Using VASP and PBE, the density, mean nearest-neighbour distance and formation energy were calculated for 9 crystals that contain selenium. The results are tabulated below. The mean atomic mass column follows from the formula of each crystal and is included for reference.

```
crystal      structure  density (g/cm³)  mean atomic mass (u)  mean nearest-neighbour distance (Å)  formation energy (eV/atom)
KTiSeO            Pmm2            3.105                  45.5                                 2.27                       −1.58
Zr2HfGeSe8       P-42m            6.284                  88.8                                 2.59                       −0.88
MgZnCdSe3         P3m1            4.546                  73.2                                 2.55                       −0.84
NaSe2N            Imm2            2.788                  48.7                                 1.96                        0.19
MoTe2Se9          Cmmm            3.844                  88.5                                 2.54                        0.38
Ge4SnTe3Se2       I4mm            5.703                  95.0                                 2.75                       −0.13
Si2SeS3             C2            2.642                  38.6                                 2.18                       −0.57
Ba2ZrTiSe6        Pmm2            5.249                  88.8                                 2.73                       −1.50
AlInSe3            R3c            5.324                  75.7                                 2.59                       −0.60
```

The highest density in the table belongs to Zr2HfGeSe8 (6.284 g/cm³), and the lowest to Si2SeS3 (2.642 g/cm³). The mean nearest-neighbour distances and densities broadly follow each other: where the mean nearest-neighbour distance is larger, the density is mostly higher too. A case that does not fit is the comparison of Ba2ZrTiSe6 (mean nearest-neighbour distance 2.73 Å, density 5.249 g/cm³) with Zr2HfGeSe8 (mean nearest-neighbour distance 2.59 Å, density 6.284 g/cm³), where the larger mean nearest-neighbour distance is accompanied by a lower density. Calculations of this kind do not show whether all of these crystals can be made, and some of them exist only on paper.